Calculations with PET-OMat-S in UPET supplied the change in volume per atom and distance to the site's neighbours shown here for 10 point defects in crystals that contain tin.

| crystal | crystal structure | defect | change in volume (%) | mean distance to neighbours (Å) |
|---|---|---|---|---|
| HfSn3S8 | R-3m | Bi-doped, cell of 48 atoms | 3.7 | 2.621 |
| CaSnO3 | R-3 | Bi-doped, cell of 40 atoms | 1.7 | 2.279 |
| HfSi2SnO8 | I-4m2 | Sb-doped, cell of 48 atoms | 0.7 | 2.249 |
| Si3GeSnC3 | P3m1 | 8.33% N | 0.1 | 2.024 |
| Co3Sn2S2 | R-3m | In-doped, cell of 28 atoms | 0.0 | 2.767 |
| SiSn | Cm | 6.25% Ga | -1.6 | 2.512 |
| FeCu2SnS4 | Fmm2 | Ge-doped, cell of 32 atoms | -1.7 | 2.332 |
| Si3SnC4 | P-43m | Al-doped, cell of 32 atoms | -1.8 | 2.003 |
| SnC | Pnnm | 12.5% As | -2.2 | 2.148 |
| Sn | diamond | 6.25% Fe | -4.0 | 2.613 |

Here, change in volume per atom and distance to the site's neighbours show no consistent connection. Values of change in volume per atom range from -4.0 % for Sn with 6.25% Fe up to 3.7 % for Bi-doped HfSn3S8.